For 6 sheets that contain hydrogen, the electron affinity, minimum direct gap and ionisation energy were calculated at the PBE+D3(BJ) level using the unnamed plane-wave code. The results are collected in the following table.

| crystal | form | electron affinity (eV) | minimum direct gap (eV) | ionisation energy (eV) |
|---|---|---|---|---|
| MgAl2H8 | single layer | 3.14 | 4.82 | 7.824 |
| AlHO2 | 2 layers | 1.29 | 4.45 | 5.739 |
| CaHBr | 2 layers | 2.70 | 4.23 | 6.866 |
| LiHO | single layer | 1.17 | 3.94 | 5.115 |
| MgZnH4O4 | 2 layers | 1.28 | 2.60 | 3.835 |
| ZnH2O2 | 4 layers | 1.48 | 2.41 | 3.833 |

A larger minimum direct gap mostly goes with a higher ionisation energy in this table. Compare AlHO2 and CaHBr: the minimum direct gap is 4.45 eV for AlHO2 and 4.23 eV for CaHBr, so AlHO2 has the larger minimum direct gap. Its ionisation energy, however, is lower: 5.739 eV against 6.866 eV. Of all entries, MgAl2H8 has the largest minimum direct gap (4.82 eV) and ZnH2O2 the smallest (2.41 eV).